We report electron affinity, ionisation energy and band gap of 11 films with (110) faces, all computed with PBE+D3(BJ) using CP2K. The calculations use structures previously relaxed with PBE.

| crystal | crystal structure | film | electron affinity (eV) | ionisation energy (eV) | band gap (eV) |
|---|---|---|---|---|---|
| GaAs(110) | zinc blende | 6.1 Å | 4.6 | 4.98 | 0.348 |
| GaN(110) | zinc blende | 8.0 Å | 4.3 | 5.68 | 1.383 |
| Ga5Bi2Sb3(110) | – | 11 Å, Bi at the surface | 3.8 | 4.09 | 0.295 |
| Cs2PbCl6(110) | Fm-3m | 7.7 Å | 5.6 | 7.33 | 1.753 |
| Li5Zn7In2P7(110) | – | 14 Å, In at the surface | 3.0 | 3.89 | 0.848 |
| SrS(110) | rock salt | 12.9 Å | 1.9 | 4.11 | 2.183 |
| Li5Zn7Ag2P7(110) | – | 14 Å, Ag at the surface | 4.0 | 4.62 | 0.585 |
| CsH(110) | CsCl type | 10.9 Å | 0.6 | 2.79 | 2.208 |
| GaSb(110) | zinc blende | 8.8 Å | 4.0 | 4.52 | 0.521 |
| InP(110) | zinc blende | 8.4 Å | 4.0 | 5.26 | 1.219 |
| CsKSnCl6(110) | F-43m | 14.9 Å | 4.7 | 7.29 | 2.584 |

Electron affinity and ionisation energy tend to increase together across the table. GaAs(110) and GaN(110) run against this trend. The electron affinity of GaAs(110) is larger (4.6 eV against 4.3 eV), but its ionisation energy is lower (4.98 eV against 5.68 eV). Extremes of electron affinity: Cs2PbCl6(110) at 5.6 eV and CsH(110) at 0.6 eV.